We calculated mean nearest-neighbour distance and work function for 16 films that contain silver. The method was PBE, and the program was SIESTA 5.4.2.

| crystal | crystal structure | film | mean nearest-neighbour distance (Å) | work function (eV) |
|---|---|---|---|---|
| Li2Ag(11-20) | R3m | 4.4 Å | 2.663 | 2.450 |
| Li10Mg2Cd5Ag3(100) | – | 11 Å, Mg at the surface | 2.752 | 3.213 |
| LiAg(110) | CsCl type | 6.7 Å | 2.695 | 3.364 |
| Al4NiCu2Ag(110) | – | 8 Å, Ni at the surface | 2.427 | 3.615 |
| AlAg(11-20) | WC type | 6.0 Å | 2.700 | 3.902 |
| Al2CuAg2(001) | C2/m | 9.3 Å | 2.705 | 3.930 |
| NiAg(11-20) | WC type | 8.2 Å | 2.498 | 3.985 |
| Al2CuAg(110) | – | 8 Å, Ag at the surface | 2.633 | 4.124 |
| Ag2F(11-20) | CdI2 type | 7.6 Å | 2.459 | 4.259 |
| Ag3Sn(100) | Pmmn | 7.3 Å | 2.988 | 4.284 |
| Al4Cu2AgAu(110) | – | 8 Å, Au at the surface | 2.630 | 4.305 |
| Cu2AgSn(100) | – | 7 Å, Cu at the surface | 2.782 | 4.338 |
| AgAuPdSn(11-20) | – | 8 Å, Ag at the surface | 2.782 | 4.526 |
| LiGaAgPTe(110) | – | 10 Å, Ag at the surface | 2.559 | 4.858 |
| AgAu(0001) | – | 10 Å, Au at the surface | 2.865 | 4.963 |
| Ag2O(10-11) | CdI2 type | 12.1 Å | 2.300 | 5.228 |

In these data, the work function does not follow the mean nearest-neighbour distance in any clear way. Averaged over the 4 crystals that contain lithium, the work function is 3.471 eV. The remaining crystals give 4.288 eV. For the work function, Li2Ag(11-20) marks the low end of the table and Ag2O(10-11) the high end.